### Computed values of work function and density of states near the Fermi level for films with (010) faces

Listed below are the work function and density of states near the Fermi level of 6 films with (010) faces. None of the values is taken from experiment: each was calculated with revPBE, with VASP used for the runs. All structures used here had been relaxed beforehand, with PBEsol.

| crystal | crystal structure | film | work function (eV) | DOS within 0.2 eV of the Fermi level (states/eV per atom) |
|---|---|---|---|---|
| YNi(010) | Pnma | 8.1 Å | 3.3 | 0.7 |
| Ti2SiGe(010) | P-6m2 | 7.0 Å | 3.3 | 1.1 |
| Nb2AsP(010) | Imm2 | 6.8 Å | 4.5 | 0.6 |
| HfTiW2O8(010) | Cmmm | 10.3 Å | 4.5 | 0.5 |
| WP2(010) | Cmc2_1 | 11.1 Å | 4.8 | 0.4 |
| Pt2Se3S(010) | Cm | 7.4 Å | 5.1 | 0.6 |

Crystals with a larger work function are generally found to have a lower density of states near the Fermi level, although the trend is not followed in every case. The trend does not hold for Pt2Se3S(010) and HfTiW2O8(010): although Pt2Se3S(010) has the larger work function of the two (5.1 eV against 4.5 eV), its density of states near the Fermi level of 0.6 states/eV per atom is higher than the 0.5 states/eV per atom of HfTiW2O8(010).